We calculated the formation energy and volume per atom of 19 crystals that contain palladium. The method was SevenNet-0, and the program was SevenNet 0.13.0. The mean atomic mass is given for reference. It is obtained from the formula, not from the calculations. Whether every crystal listed here can be made is not shown by these calculations. Some are known only on paper.

| crystal | structure | mean atomic mass (u) | formation energy (eV/atom) | volume per atom (Å³) |
|---|---|---|---|---|
| Pd2Si | Pnma | 80 | -0.68 | 14.6 |
| PdGe | Pnma | 90 | -0.46 | 16.6 |
| Cs2HgPdI3Cl3 | Fmm2 | 106 | -1.08 | 39.4 |
| NiPdTeSe | P3m1 | 93 | -0.24 | 18.9 |
| NiPdSi | P3m1 | 64 | -0.50 | 13.4 |
| Pd8SiGe3 | P-6m2 | 91 | -0.48 | 15.1 |
| Pd2SiGe | P2_1/m | 78 | -0.51 | 15.8 |
| Ni2PdRuSi4 | Pm | 55 | -0.56 | 13.3 |
| In2Pd3Ge | R-3m | 104 | -0.46 | 17.8 |
| TaPd | P4/nmm | 144 | -0.38 | 16.8 |
| InAuPd | P6_3/mmc | 139 | -0.36 | 18.2 |
| PdPt3SiGe3 | Pm | 117 | -0.53 | 16.4 |
| Co3PdIr | P2/m | 95 | 0.11 | 12.6 |
| Ta2PdO6 | Cmmm | 63 | -2.18 | 12.4 |
| Pd3GePb2 | R-3m | 134 | -0.27 | 19.7 |
| YPdBi | half-Heusler | 135 | -0.95 | 25.5 |
| SmGa2Pd2 | I4/mmm | 101 | -0.78 | 19.2 |
| Fe2CoPd | P4/mmm | 69 | 0.02 | 12.7 |
| NiPdB | Pmn2_1 | 59 | -0.19 | 11.3 |

The volume per atom of Cs2HgPdI3Cl3 is the largest in this set, at 39.4 Å³. At the other end, NiPdB has a volume per atom of 11.3 Å³. In this table, mean atomic mass and volume per atom mostly rise together. A few crystals may depart from this. TaPd and Cs2HgPdI3Cl3 run against this trend. TaPd has the higher mean atomic mass (144 u against 106 u). Yet its volume per atom is smaller, at 16.8 Å³ against 39.4 Å³. Cs2HgPdI3Cl3 and In2Pd3Ge are almost equal in mean atomic mass. They are far apart in volume per atom: 39.4 Å³ against 17.8 Å³. Their values of mean atomic mass are 106 u and 104 u.